Below are the minimum direct gaps of 19 crystals that contain selenium. They were calculated with VASP, using HSE06+D3(BJ). The crystal structures had been relaxed with PBE+D3(BJ) before these calculations. Unlike the other columns, the mean atomic mass was obtained from the formula alone.

```
crystal,minimum direct gap (eV),mean atomic mass (u)
Sb4Te3Se3 (Cm),0.209,111
Bi2TeSeS (R3m),0.537,131
BiSbTe2Se (P2_1/m),0.595,133
Ga3InTe2Se2 (P3m1),0.599,92
Bi2Sb2Te2Se3S (Pm),0.915,119
InSe (R3m),1.053,97
GaInSe2 (P3m1),1.136,86
Cd3SeS2 (P-3m1),1.423,80
SnSe2 (CdI2 type),1.566,92
SnSeS (P2_1/m),1.574,77
Hg3SeS2 (C2),1.595,124
Sn3Se2S4 (Cm),1.651,71
GaSe (P6_3mc),1.672,74
GaSe (P6_3/mmc),1.718,74
Rb4SrSe2F2 (P4/mmm),2.071,69
GeAsSe (Pnna),2.095,76
Na4SrSe2F2 (P4/mmm),2.442,42
La2SeS2 (P-3m1),2.969,84
Al2SeS (R3m),3.268,41
```

Al2SeS had the largest minimum direct gap in the table (3.268 eV), and Sb4Te3Se3 had the smallest minimum direct gap (0.209 eV). Crystals with a larger minimum direct gap mostly had a lower mean atomic mass. La2SeS2 and Sn3Se2S4 did not follow this tendency. La2SeS2 had the larger minimum direct gap of the two (2.969 eV against 1.651 eV), but its mean atomic mass of 84 u was higher than the 71 u of Sn3Se2S4. A further case was recorded for Hg3SeS2 and Ga3InTe2Se2: although the minimum direct gap of Hg3SeS2 (1.595 eV) was larger than that of Ga3InTe2Se2 (0.599 eV), the mean atomic mass of Hg3SeS2 (124 u) was higher than that of Ga3InTe2Se2 (92 u). The minimum direct gap of BiSbTe2Se (0.595 eV) was close to that of Ga3InTe2Se2 (0.599 eV). Their mean atomic mass, however, was clearly different, at 133 u and 92 u. Of the entries, 5 contain tellurium. Their mean minimum direct gap was 0.571 eV, compared with 1.874 eV for the others.

Some of these crystals exist only on paper, and calculations of this kind did not establish whether all of them can be made.